## Crystals of space group Cm: band gap and volume per atom

For 11 crystals of space group Cm, I calculated band gap and volume per atom with AM05 in VASP, and the table collects them.

```
crystal   band gap (eV)  volume per atom (Å³)
AlGaSe3           0.683                  22.3
TaNbP4            0.000                  15.5
TaNbAsP           0.000                  16.3
Ta3Si5Ge          0.000                  14.5
SiC               0.000                  10.4
AlGaO3            3.196                  10.0
WN                0.000                  10.7
GaAlAs2           0.962                  22.9
YAl2InN4          1.538                  13.4
Al5AsP4           1.222                  21.0
AlGaS3            1.278                  19.0
```

Splitting the table, the 6 crystals that contain aluminium average 1.480 eV in band gap, and the others 0.000 eV. No clear trend links volume per atom to band gap in this set.